# A survey of density and mean nearest-neighbour distance in crystals of space group C2/m that contain tellurium

For 8 crystals of space group C2/m that contain tellurium, the density and mean nearest-neighbour distance were calculated with rev-vdW-DF2, using VASP 6.6.1. The results are collected in the table that follows.

| crystal | density (g/cm³) | mean nearest-neighbour distance (Å) |
|---|---|---|
| W2TeS3 | 8.3 | 2.4657 |
| Ga2GePbTe2 | 5.9 | 2.6276 |
| MnAsTe3 | 6.2 | 2.6281 |
| MnSbTe3 | 6.4 | 2.7267 |
| MnBiTe3 | 7.2 | 2.7593 |
| HgZnTe2 | 6.9 | 2.7715 |
| In3Te4 | 6.5 | 2.9675 |
| Tl2SnTe3 | 7.1 | 2.9964 |

The mean nearest-neighbour distance does not appear to follow the density in any recognisable way here. Of all the entries, Tl2SnTe3 shows the largest mean nearest-neighbour distance and W2TeS3 the smallest: 2.9964 Å against 2.4657 Å.